Calculated mean nearest-neighbour distance and formation energy of crystals of space group P-6m2

Using VASP with PBEsol, the mean nearest-neighbour distance and formation energy were calculated for 14 crystals of space group P-6m2, and the results are gathered in the table. The mean atomic mass is included for reference. It follows from the formula and is not an outcome of the calculations.

```
crystal      mean atomic mass (u)  mean nearest-neighbour distance (Å)  formation energy (eV/atom)
BaLu2Hf                    166.44                                 3.24                        0.24
Fe2CoPd                     69.26                                 2.49                        0.12
InAu3                      176.43                                 2.88                        0.00
Cu3Pt                       96.43                                 2.54                       −0.05
MgMn6Ge5Sn                  64.29                                 2.52                       −0.16
TaNb4C5                     61.26                                 2.26                       −0.22
La2Ru6SiGe3                 94.18                                 2.58                       −0.48
Mn2CoNiSi2                  47.28                                 2.33                       −0.49
Sc2InAs2P                   64.26                                 2.56                       −0.51
Sc2TlP3                     64.54                                 2.66                       −0.71
VCrMo2N4                    43.86                                 2.06                       −0.84
Y4As2Te3                    98.70                                 2.97                       −0.96
BaSrZr2Te6                 117.30                                 3.06                       −1.09
Y8Bi3SbS6                   91.79                                 2.80                       −1.49
```

Of all entries, BaLu2Hf shows the largest mean nearest-neighbour distance, 3.24 Å, and VCrMo2N4 the smallest, 2.06 Å. The mean atomic mass and the mean nearest-neighbour distance tend to rise together, with a higher mean atomic mass generally accompanied by a larger mean nearest-neighbour distance. Fe2CoPd does not fit this tendency: its mean atomic mass is higher than that of Sc2InAs2P (69.26 u against 64.26 u), yet its mean nearest-neighbour distance is smaller (2.49 Å against 2.56 Å).